The table lists the effective hole mass and band gap of 7 single layers, calculated with HSE06+D3(BJ) in the unnamed plane-wave code. Relaxation of the structures was done earlier with r2SCAN+D3(BJ), not with the method used here.

| crystal | hole mass (mₑ) | band gap (eV) |
|---|---|---|
| TiGeTe6 | 0.1 | 0.81 |
| Sn4Se7S | 0.3 | 1.49 |
| GeBiTe3 | 0.6 | 1.63 |
| ScSiSe3 | 0.3 | 2.18 |
| Ge3As2P | 1.3 | 2.31 |
| Pt2Sn3S10 | 0.6 | 2.59 |
| Sn2O3 | 0.9 | 2.86 |

Sn2O3 tops the table in band gap with 2.86 eV, while TiGeTe6 is at the bottom with 0.81 eV. On the whole, the effective hole mass is larger where the band gap is larger. ScSiSe3 and GeBiTe3 are an exception. With 2.18 eV against 1.63 eV, ScSiSe3 has the larger band gap, yet its effective hole mass of 0.3 mₑ is smaller than the 0.6 mₑ of GeBiTe3. The band gap averages 1.58 eV among the 3 crystals that contain germanium and 2.28 eV among the rest.